# Calculated density and maximum zone-centre phonon frequency without LO shift for crystals that contain strontium

Using the unnamed code with r2SCAN+D3(BJ)-ATM, the density and maximum zone-centre phonon frequency without LO shift were calculated for 15 crystals that contain strontium. The table shows the results.

\begin{tabular}{lrr}
\hline
crystal & density (g/cm³) & max. phonon at Γ, no LO shift (cm⁻¹) \\
\hline
Sr2ScNbO6 (Fm-3m) & 5.158 & 868 \\
BaSrTi2O6 (R3m) & 5.591 & 811 \\
Sr2HfSnO6 (Fm-3m) & 6.951 & 860 \\
SrHgPI (Pmm2) & 5.469 & 336 \\
SrCl2 (fluorite) & 3.120 & 187 \\
Sr2TaAlO6 (Fm-3m) & 6.782 & 876 \\
SrCaTi2O6 (I-42m) & 4.626 & 838 \\
SrF2 (fluorite) & 4.330 & 294 \\
Sr2NbAlO6 (Fm-3m) & 5.535 & 856 \\
Sr2NbGaO6 (Fm-3m) & 5.896 & 858 \\
BaSrTe2 (R-3m) & 4.966 & 136 \\
SrTiO3 (P4mm) & 5.135 & 553 \\
SrCa2As2 (P-3m1) & 3.504 & 223 \\
Sr2NbInO6 (Fm-3m) & 5.859 & 866 \\
SrSi2 (P6/mmm) & 3.562 & 435 \\
\hline
\end{tabular}

A higher density mostly goes with a higher maximum zone-centre phonon frequency without LO shift in this table. The tendency does not hold for SrHgPI and SrCaTi2O6: SrHgPI has the higher density, 5.469 g/cm³ against 4.626 g/cm³, but a lower maximum zone-centre phonon frequency without LO shift, 336 cm⁻¹ against 838 cm⁻¹. A second exception involves BaSrTi2O6 and Sr2ScNbO6. BaSrTi2O6 has the higher density (5.591 g/cm³ against 5.158 g/cm³), yet its maximum zone-centre phonon frequency without LO shift of 811 cm⁻¹ is lower than the 868 cm⁻¹ found for Sr2ScNbO6.